### Table of elastic constant C13 and Poisson's ratio for crystals of four elements

The table below lists elastic constant C13 and Poisson's ratio for 9 crystals of four elements, calculated with SevenNet-0 in SevenNet. Mean atomic mass comes directly from the chemical formula, not from the calculations.

```
crystal	C13 (GPa)	Poisson's ratio	mean atomic mass (u)
ScAlBi2O6 (P-6m2)	123.66	0.3789	59
WPb2TeO8 (I-4)	48.72	0.3727	71
Zr2NbCN2 (P-3m1)	225.35	0.3384	53
Sc2SnPbO6 (R3)	86.98	0.3269	51
Hf2SiGeO8 (I-4)	142.48	0.3225	49
Hf2TiCN2 (P3m1)	182.62	0.2960	74
MgZrAl2O6 (P4/mmm)	124.07	0.2812	27
Li2NbBiO6 (R-3)	60.33	0.2424	41
Ba2TaAlO6 (P4/mmm)	96.89	0.2337	58
```

In this table, Poisson's ratio and elastic constant C13 show no clear relation. Values of elastic constant C13 range from 48.72 GPa for WPb2TeO8 to 225.35 GPa for Zr2NbCN2.

Whether each of these crystals can actually be made is not settled by calculations of this kind. Some of them exist only on paper.